Calculated Poisson's ratio, elastic constant C33, elastic constant C13 and maximum zone-centre phonon frequency without LO shift of crystals of space group R3 that contain oxygen

Calculations with MACE-MPA-0 in MACE 0.3.16 were performed for 13 crystals of space group R3 that contain oxygen, and the resulting Poisson's ratio, elastic constant C33, elastic constant C13 and maximum zone-centre phonon frequency without LO shift are collected in the table below.

```
crystal,Poisson's ratio,C33 (GPa),C13 (GPa),"max. phonon at Γ, no LO shift (cm⁻¹)"
TiRu2BiO6,0.443,205.74,174.67,555.9
Mg4SiGeSn2O12,0.263,300.68,109.34,727.1
AlCuSn2O6,0.327,228.60,99.05,612.3
MgZn5O6,0.357,194.71,92.27,506.0
LaAl3O6,0.283,339.01,90.80,740.8
Y2ScInO6,0.309,186.20,90.02,577.2
CaSc2SnO6,0.296,213.78,88.75,619.7
MgCdSn2O6,0.316,181.84,75.41,601.3
Mg2TiSiO6,0.266,275.91,72.90,718.4
ZnPbBi2O6,0.378,91.56,39.79,542.5
Li2VBiO6,0.307,99.45,24.21,713.0
NaLiNb2O6,0.303,92.05,19.58,871.0
Nb2GeO6,0.247,83.78,8.33,902.0
```

TiRu2BiO6 is found to have the highest Poisson's ratio in the table (0.443), while Nb2GeO6 has the lowest (0.247). As a rule, the crystals with the higher maximum zone-centre phonon frequency without LO shift are those with the lower Poisson's ratio.

NaLiNb2O6 and Mg2TiSiO6 run against this tendency. Although NaLiNb2O6 has the higher maximum zone-centre phonon frequency without LO shift (871.0 cm⁻¹, compared with 718.4 cm⁻¹ for Mg2TiSiO6), its Poisson's ratio of 0.303 is higher than the 0.266 of Mg2TiSiO6. A mean Poisson's ratio of 0.376 is found for the 3 crystals that contain bismuth, compared with 0.297 for the rest.

No statement on whether all of these crystals can be made follows from calculations of this kind, and some of them exist only on paper.